# Table of maximum atomic spin moment, outward shift of the neighbours and maximum shift of a host atom for silicon vacancies

Calculations with PBEsol, performed in VASP, provide the maximum atomic spin moment, outward shift of the neighbours and maximum shift of a host atom of 9 silicon vacancies, which are shown in the table.

| crystal | crystal structure | defect | max. spin moment of an atom (μB) | mean outward shift of neighbours (Å) | max. shift of a host atom (Å) |
|---|---|---|---|---|---|
| MnNi2Si | Heusler | Si vacancy, cell of 31 atoms | 3.28 | 0.002 | 0.032 |
| LaMnSi | P4/nmm | Si vacancy, cell of 23 atoms | 2.16 | -0.116 | 0.116 |
| SiC | Imm2 | Si vacancy, −3% biaxial strain in the (110) plane, cell of 31 atoms | 0.27 | 0.093 | 0.136 |
| Si5GeN8 | I-4 | Si vacancy (site 1 of 2), cell of 27 atoms | 0.48 | 0.109 | 0.187 |
| Si3Ge3N8 | C2 | Si vacancy (site 1 of 2), cell of 27 atoms | 0.49 | 0.076 | 0.188 |
| SiO2 | I-42d | Si vacancy, cell of 23 atoms | 0.72 | -0.058 | 0.295 |
| MgZnSiO4 | Imma | Si vacancy, cell of 27 atoms | 0.63 | 0.340 | 0.356 |
| HfSi2GeO8 | I-4 | Si vacancy (site 1 of 2), cell of 23 atoms | 0.57 | 0.307 | 0.381 |
| Si3Bi4O12 | I-43d | Si vacancy, cell of 37 atoms | 0.56 | 0.218 | 0.587 |

- The outward shift of the neighbours and the maximum shift of a host atom tend to rise together: most crystals with a larger outward shift of the neighbours also have a larger maximum shift of a host atom.
- Not every pair follows this rule. With 0.093 Å against -0.058 Å, the Si vacancy in SiC has a larger outward shift of the neighbours than the Si vacancy in SiO2, but its maximum shift of a host atom is smaller: 0.136 Å compared with 0.295 Å.
- Of the crystals listed, 4 contain oxygen. Their mean outward shift of the neighbours is 0.202 Å, while the mean for all others is 0.033 Å.